This table collects 8 crystals of three elements. Their density of states at the Fermi level and Fermi velocity were calculated with VASP at the r2SCAN level. Before these calculations, the crystal structures had been relaxed with LDA. Unlike the other columns, the mean atomic mass is worked out from the formula alone.

| crystal | structure | mean atomic mass (u) | DOS at the Fermi level (states/eV per atom) | mean Fermi velocity (×10⁵ m/s) |
|---|---|---|---|---|
| HfNbN2 | P3m1 | 75 | 0.70 | 2.7 |
| ZrNbN2 | P3m1 | 53 | 0.75 | 2.8 |
| TiNbN2 | P3m1 | 42 | 0.67 | 3.1 |
| Ga2NiRu | P4/mmm | 75 | 0.31 | 6.0 |
| ZnPtSb2 | P-3m1 | 126 | 0.38 | 6.2 |
| ZnPtSi2 | P-3m1 | 79 | 0.40 | 8.0 |
| ZnPtGe2 | P-3m1 | 101 | 0.39 | 8.5 |
| ZnPtSn2 | P-3m1 | 124 | 0.34 | 10.3 |

At the upper end of the density of states at the Fermi level range is ZrNbN2, with 0.75 states/eV per atom. At the lower end is Ga2NiRu, with 0.31 states/eV per atom. Looking at density of states at the Fermi level and Fermi velocity side by side, most crystals with a higher density of states at the Fermi level show a lower Fermi velocity. An example that goes the other way: the density of states at the Fermi level of ZnPtGe2 (0.39 states/eV per atom) is higher than that of Ga2NiRu (0.31 states/eV per atom), and still ZnPtGe2 has a higher Fermi velocity, 8.5 ×10⁵ m/s compared with 6.0 ×10⁵ m/s.